We used GPAW with PBEsol to calculate the mean nearest-neighbour distance and surface energy of 10 films with (001) faces, and the table summarizes what came out.

```
crystal     crystal structure    film  mean nearest-neighbour distance (Å)  surface energy (J/m²)
AlPt(001)               P2_13   7.3 Å                               2.5294                   1.63
In(001)                   fcc  16.4 Å                               3.2778                   0.50
CuP2(001)              P2_1/c  13.7 Å                               2.2134                   1.34
HfN(001)            rock salt   9.0 Å                               2.1841                   1.80
IrO2(001)              rutile   6.3 Å                               1.8983                   2.58
CdO(001)            rock salt  11.8 Å                               2.3371                   0.70
PtP2(001)                Pa-3  11.4 Å                               2.2388                   1.69
HfO2(001)              P2_1/c   7.8 Å                               1.9939                   1.65
GeO2(001)              rutile   7.2 Å                               1.8409                   2.38
LaGa2(001)               Imma   4.2 Å                               2.7615                   1.23
```

The mean nearest-neighbour distance tends to run against the surface energy, being smaller for most crystals whose surface energy is higher. AlPt(001) and CuP2(001) run against this tendency. Although the surface energy of AlPt(001) is higher, 1.63 J/m² as against 1.34 J/m², its mean nearest-neighbour distance (2.5294 Å) is larger than that of CuP2(001) (2.2134 Å).